For 9 silicon-doped crystals that contain nitrogen, the table reports change in volume per atom, distance to the site's neighbours, maximum gap near the Fermi level and substitution energy as obtained from calculations with PBE. These calculations were carried out in VASP.

| crystal | crystal structure | defect | change in volume (%) | mean distance to neighbours (Å) | max. gap near the Fermi level (eV) | substitution energy (eV) |
|---|---|---|---|---|---|---|
| BN | zinc blende | Si-doped, cell of 54 atoms | 2.304 | 1.700 | 4.168 | 5.093 |
| Al2Ga3N5 | I-4m2 | Si-doped, cell of 50 atoms | -0.229 | 1.789 | 2.408 | 0.051 |
| Al5GaN6 | R3 | Si-doped, cell of 48 atoms | 0.405 | 1.791 | 3.477 | 2.847 |
| Al3Ga2InN6 | Cm | Si-doped, cell of 24 atoms | -0.885 | 1.793 | 1.619 | -0.048 |
| AlGaIn2N4 | I-4 | Si-doped, cell of 32 atoms | -0.790 | 1.796 | 0.936 | -0.965 |
| AlGa2N3 | P3m1 | Si-doped, cell of 24 atoms | -0.567 | 1.797 | 2.149 | 0.312 |
| Ga6AsN5 | P31m | Si-doped, cell of 36 atoms | -0.103 | 1.816 | 0.776 | 0.093 |
| ScAlN2 | R-3m | Si-doped, cell of 28 atoms | -1.267 | 2.003 | 0.759 | 1.843 |
| Sc3GaN4 | Pmm2 | Si-doped, cell of 32 atoms | -0.470 | 2.008 | 1.236 | -0.472 |

Where the maximum gap near the Fermi level is larger, the change in volume per atom is usually larger as well. A counterexample is found in Si-doped Al3Ga2InN6 and Si-doped Ga6AsN5. With 1.619 eV against 0.776 eV, Si-doped Al3Ga2InN6 has the larger maximum gap near the Fermi level. With -0.885 % against -0.103 %, its change in volume per atom is still smaller than that of Si-doped Ga6AsN5. The defects are neutral. Their energies refer to atoms exchanged with the pure elements.